Ionisation energy and electron affinity across sheets that contain tin

For 8 sheets that contain tin, the ionisation energy and electron affinity were calculated with HSE06, using VASP. The results are collected in the table that follows. All structures entered the calculations already relaxed, the relaxation having been done with PBE+D3(BJ).

```
crystal	form	ionisation energy (eV)	electron affinity (eV)
ZrSnS4	2 layers	7.179	6.15
ZrSn3Se8	single layer	6.532	5.66
Sn2SeS3	4 layers	6.859	5.35
GeSn2Se6	3 layers	6.301	5.33
Sn2Se3S	single layer	6.621	5.18
SnSe2	2 layers	6.458	5.16
Zr2PtSnS8	2 layers	6.986	5.09
SnS2	2 layers	7.300	5.01
```

The ionisation energy ranges from 6.301 eV for GeSn2Se6 to 7.300 eV for SnS2. Knowing the electron affinity of one of these crystals says little about its ionisation energy. Separating out the 5 crystals that contain selenium gives an average ionisation energy of 6.554 eV for this group and 7.155 eV for all others.